**Crystals of space group Pmmm, density of states near the Fermi level and degree of spin polarisation near the Fermi level**

Computed with PBE (SIESTA): density of states near the Fermi level and degree of spin polarisation near the Fermi level for 15 crystals of space group Pmmm. The structures were relaxed with PBEsol beforehand.

```json
[
  {"crystal": "ScCrH2", "DOS within 0.2 eV of the Fermi level (states/eV per atom)": 0.389, "degree of spin polarisation (%)": 13},
  {"crystal": "Al4Co2NiIr", "DOS within 0.2 eV of the Fermi level (states/eV per atom)": 0.462, "degree of spin polarisation (%)": 10},
  {"crystal": "Fe2NiPt", "DOS within 0.2 eV of the Fermi level (states/eV per atom)": 0.596, "degree of spin polarisation (%)": 47},
  {"crystal": "Mn3In2Ru3C2", "DOS within 0.2 eV of the Fermi level (states/eV per atom)": 0.630, "degree of spin polarisation (%)": 34},
  {"crystal": "FeCoNiPd", "DOS within 0.2 eV of the Fermi level (states/eV per atom)": 0.734, "degree of spin polarisation (%)": 60},
  {"crystal": "MnFeCoNi5", "DOS within 0.2 eV of the Fermi level (states/eV per atom)": 0.740, "degree of spin polarisation (%)": 24},
  {"crystal": "Fe2Co3Ni3", "DOS within 0.2 eV of the Fermi level (states/eV per atom)": 0.810, "degree of spin polarisation (%)": 61},
  {"crystal": "Mn2FeNi5", "DOS within 0.2 eV of the Fermi level (states/eV per atom)": 0.994, "degree of spin polarisation (%)": 21},
  {"crystal": "Co3Pd", "DOS within 0.2 eV of the Fermi level (states/eV per atom)": 1.005, "degree of spin polarisation (%)": 74},
  {"crystal": "MnFe2Ni3", "DOS within 0.2 eV of the Fermi level (states/eV per atom)": 1.007, "degree of spin polarisation (%)": 24},
  {"crystal": "FeNiPt2", "DOS within 0.2 eV of the Fermi level (states/eV per atom)": 1.007, "degree of spin polarisation (%)": 43},
  {"crystal": "Fe2Ni3Ru3", "DOS within 0.2 eV of the Fermi level (states/eV per atom)": 1.026, "degree of spin polarisation (%)": 4},
  {"crystal": "FeCoPdIr", "DOS within 0.2 eV of the Fermi level (states/eV per atom)": 1.076, "degree of spin polarisation (%)": 8},
  {"crystal": "Mn2CoNi5", "DOS within 0.2 eV of the Fermi level (states/eV per atom)": 1.100, "degree of spin polarisation (%)": 20},
  {"crystal": "MnFeCoPd", "DOS within 0.2 eV of the Fermi level (states/eV per atom)": 1.439, "degree of spin polarisation (%)": 16}
]
```

In this set, the density of states near the Fermi level shows no clear trend with the degree of spin polarisation near the Fermi level. At 74 %, the degree of spin polarisation near the Fermi level of Co3Pd is the highest here. The degree of spin polarisation near the Fermi level of Fe2Ni3Ru3, 4 %, is the lowest.